### Gallium-doped crystals that contain germanium compared by substitution energy, change in volume per atom and distance to the site's neighbours

The table lists substitution energy, change in volume per atom and distance to the site's neighbours for 15 gallium-doped crystals that contain germanium, calculated with MACE-MPA-0 in MACE.

| crystal | crystal structure | defect | substitution energy (eV) | change in volume (%) | mean distance to neighbours (Å) |
|---|---|---|---|---|---|
| Si3GeO8 | P1 | Ga-doped, cell of 24 atoms | 4.5 | 3.5 | 1.8326 |
| Si3Ge | R-3m | Ga-doped, cell of 32 atoms | 0.3 | 0.3 | 2.3881 |
| Si9Ge | R3m | Ga-doped, cell of 40 atoms | 0.3 | 0.6 | 2.3873 |
| Ti3Co3Si2Ge | P-6 | Ga-doped, cell of 27 atoms | 1.0 | 0.6 | 2.5537 |
| HfSiGe2O8 | Pmmm | Ga-doped, cell of 36 atoms | 0.4 | 0.8 | 2.0117 |
| Si5Ge6Sn | Pm | Ga-doped, cell of 24 atoms | 0.0 | 0.8 | 2.4546 |
| SiGe6 | Cm | Ga-doped, cell of 28 atoms | 0.1 | 0.0 | 2.4425 |
| Ti8Si7Ge | Pmmm | Ga-doped, cell of 32 atoms | 0.3 | 0.0 | 2.7719 |
| Ge7Sn | Cm | Ga-doped, cell of 32 atoms | -0.1 | -1.4 | 2.4735 |
| MoGe2 | I4/mmm | Ga-doped, cell of 27 atoms | 0.0 | -0.3 | 2.7696 |
| Zn2GeSnO6 | R3 | Ga-doped, cell of 40 atoms | 0.1 | 0.5 | 2.0109 |
| Si4GeSn | P3m1 | Ga-doped, cell of 36 atoms | -0.3 | -1.3 | 2.4169 |
| SiGe2SnO8 | Cmm2 | Ga-doped, cell of 24 atoms | 0.2 | 0.7 | 1.9839 |
| Si2Ge3Sn | Cm | Ga-doped, cell of 24 atoms | -0.3 | -1.9 | 2.4439 |
| Si4Ge5Sn | Cm | Ga-doped, cell of 30 atoms | 0.0 | 0.6 | 2.4517 |

In most pairs, the crystal with the higher substitution energy also has the larger change in volume per atom. The tendency does not hold for Ga-doped Si3Ge and Ga-doped Si5Ge6Sn. The substitution energy of Ga-doped Si3Ge is higher, at 0.3 eV against 0.0 eV, but its change in volume per atom is smaller: 0.3 % against 0.8 %.

Ga-doped Ti8Si7Ge and Ga-doped Si4Ge5Sn also go against the tendency. The substitution energy of Ga-doped Ti8Si7Ge is higher, at 0.3 eV compared with 0.0 eV for Ga-doped Si4Ge5Sn, but its change in volume per atom is smaller, with 0.0 % against 0.6 %. For the 4 crystals that contain oxygen, the mean substitution energy is 1.3 eV. For all other crystals it is 0.1 eV. The defect energies are for neutral defects, with atoms exchanged with the pure elements.